## Crystals of space group P4/mmm and their densities of states near the Fermi level

We calculated densities of states near the Fermi level for 15 crystals of space group P4/mmm with LAK, using VASP 6.6.1, and put the results in the table below. Before any of this, the crystal structures were relaxed using r2SCAN. Just to be clear, the mean atomic mass comes from the formula, not from the calculations.

\begin{tabular}{lrr}
\hline
crystal & DOS within 0.2 eV of the Fermi level (states/eV per atom) & mean atomic mass (u) \\
\hline
Li6MgZn & 0.391 & 16.4 \\
ZrTiN2 & 0.421 & 41.8 \\
SrAl2PbO6 & 0.509 & 44.5 \\
MgZn3P2S & 0.293 & 44.9 \\
Al4GaCo5 & 0.403 & 47.2 \\
Sr2NbSnO6 & 0.328 & 48.3 \\
SrNb2SnO6 & 0.342 & 48.8 \\
Ba2ZrNbO6 & 0.272 & 55.5 \\
TiGa3 & 0.577 & 64.3 \\
ZrNbPb2O6 & 0.457 & 69.5 \\
NbAlRu6 & 1.221 & 90.8 \\
MgZn3Bi2S & 0.324 & 95.8 \\
In4CoPd & 0.551 & 104.1 \\
In4CuAu & 0.309 & 120.0 \\
CaSnPb2 & 0.323 & 143.3 \\
\hline
\end{tabular}

If you try to line up mean atomic mass against density of states near the Fermi level here, no pattern really shows up.